### Data for crystals of two elements: density of states near the Fermi level and volume per atom

Values of density of states near the Fermi level and volume per atom are given for 8 crystals of two elements. They were obtained from LDA calculations run in VASP. The mean atomic mass is fixed by the formula and does not depend on the calculations.

| crystal | structure | DOS within 0.2 eV of the Fermi level (states/eV per atom) | mean atomic mass (u) | volume per atom (Å³) |
|---|---|---|---|---|
| Ta5Nb | Pmmm | 1.039 | 166.28 | 17.590 |
| FePt3 | Cu3Au type | 1.304 | 160.27 | 14.071 |
| IrSi | Pnma | 0.372 | 110.15 | 13.919 |
| CdAg | CsCl type | 0.243 | 110.14 | 17.486 |
| Ni2Pt | I4/mmm | 1.717 | 104.16 | 11.784 |
| ZrNb | Cmmm | 1.679 | 92.06 | 19.027 |
| CoNi3 | R-3m | 1.228 | 58.75 | 10.029 |
| Al4Ni | C2/m | 0.349 | 33.32 | 14.271 |

The volume per atom does not follow the mean atomic mass in any consistent way here. Crystals that contain nickel (3 in the table) average 12.028 Å³ in volume per atom, against 16.419 Å³ for the others.